Computed c-axis product of resistivity and mean free path, density of states near the Fermi level, net spin moment per atom and degree of spin polarisation near the Fermi level for a set of crystals that contain chromium

Calculations with PBE in VASP 6.6.1 gave the c-axis product of resistivity and mean free path, density of states near the Fermi level, net spin moment per atom and degree of spin polarisation near the Fermi level of the 11 crystals that contain chromium shown below.

```
crystal   structure  c-axis product of resistivity and mean free path (×10⁻¹⁶ Ω m²)  DOS within 0.2 eV of the Fermi level (states/eV per atom)  net moment per atom (μB)  degree of spin polarisation (%)
Ti2CrCN2       P3m1                                                           20.93                                                      0.391                       0.3                                5
HfCrWC3        P3m1                                                           21.82                                                      0.311                       0.3                               18
CrW2N3        P-6m2                                                            9.87                                                      0.753                       0.3                               43
CrB2         P6/mmm                                                            5.25                                                      0.727                       0.4                               41
HfCrC2         R-3m                                                           10.35                                                      0.631                       0.4                               58
Zr2CrCN2      P-3m1                                                           14.45                                                      0.267                       0.4                               31
CrWN2          P3m1                                                           19.85                                                      0.436                       0.5                               46
Zr2CrN3      I4/mmm                                                           23.74                                                      0.330                       0.4                                3
CrFe2Ni        P4mm                                                           10.44                                                      0.872                       1.2                                6
ZrCrCN          R3m                                                           10.36                                                      0.490                       0.6                               53
TiCrC          P3m1                                                           20.07                                                      0.848                       0.2                               16
```

Crystals with a larger c-axis product of resistivity and mean free path tend to have a lower degree of spin polarisation near the Fermi level. Compare ZrCrCN and CrB2. The c-axis product of resistivity and mean free path is larger for ZrCrCN (10.36 ×10⁻¹⁶ Ω m²) than for CrB2 (5.25 ×10⁻¹⁶ Ω m²), while the degree of spin polarisation near the Fermi level is higher for ZrCrCN (53 %) than for CrB2 (41 %).

Whether each of these crystals can be synthesised is not established by such calculations. Some of them exist only on paper.